For 8 crystals of space group P3m1, the volume per atom and bulk modulus were calculated with PBEsol using the unnamed plane-wave code, and the results are collected in the following table. The mean atomic mass is derived from the composition given by the formula, not from any calculation.

```
crystal,volume per atom (Å³),bulk modulus (GPa),mean atomic mass (u)
Al3GaP2N2,15.2,113.41,30.1
In3As2P,27.3,58.96,87.5
B2PN,8.7,222.69,16.7
Si2GeSnC2,15.4,116.71,45.3
Sn6Te2Se3S,27.3,53.30,103.0
Nb2Mo2CN3,10.3,350.82,54.0
Hg2TeSe,31.7,45.40,151.9
ZrAl2W3C2,13.9,198.42,90.1
```

In this set, Hg2TeSe stands at the top in volume per atom, with 31.7 Å³, and B2PN at the bottom, with 8.7 Å³. A larger volume per atom usually goes together with a lower bulk modulus in this table. The comparison of Si2GeSnC2 with Al3GaP2N2 runs against this pattern. Although Si2GeSnC2 has a larger volume per atom (15.4 Å³ versus 15.2 Å³), its bulk modulus of 116.71 GPa is higher than that of Al3GaP2N2 (113.41 GPa). Grouping the table shows a difference in volume per atom: a mean of 11.4 Å³ for the 3 crystals that contain nitrogen, and 23.1 Å³ for the rest.